The table lists minimum direct gap and electron affinity for 13 films with (11-20) faces, all calculated at the PW91 level with GPAW. Relaxation of the structures was done separately, with PBE, before the runs listed here.

\begin{tabular}{lrrrr}
\hline
crystal & crystal structure & film & minimum direct gap (eV) & electron affinity (eV) \\
\hline
MgZn3Se2S2(11-20) & P3m1 & 10.0 Å & 2.154 & 3.79 \\
Li2TaSbO6(11-20) & R-3 & 7.8 Å & 1.983 & 5.16 \\
ZnCdSeS(11-20) & P3m1 & 8.2 Å & 1.909 & 4.17 \\
MgZnTe2(11-20) & P3m1 & 13.4 Å & 1.902 & 3.67 \\
SiSn(11-20) & R-3m & 4.2 Å, H-capped & 1.872 & 3.19 \\
Zn2TeSe(11-20) & R3m & 6.3 Å & 1.721 & 3.79 \\
CdS(11-20) & wurtzite & 10.5 Å & 1.664 & 4.45 \\
AlGa2Sb3(11-20) & P3m1 & 4.4 Å & 1.406 & 3.63 \\
Li4IN(11-20) & R-3m & 3.9 Å & 1.334 & 2.17 \\
GaAlP2(11-20) & P3m1 & 5.8 Å & 1.318 & 4.45 \\
GaInS3(11-20) & R3c & 6.4 Å & 1.131 & 5.03 \\
ZrCdSeC(11-20) & P3m1 & 8.0 Å & 1.099 & 3.80 \\
SrHfCO(11-20) & R3m & 6.9 Å & 0.895 & 2.01 \\
\hline
\end{tabular}

For these entries, electron affinity and minimum direct gap appear unrelated. The 4 crystals that contain zinc have a mean minimum direct gap of 1.921 eV. The others average 1.411 eV.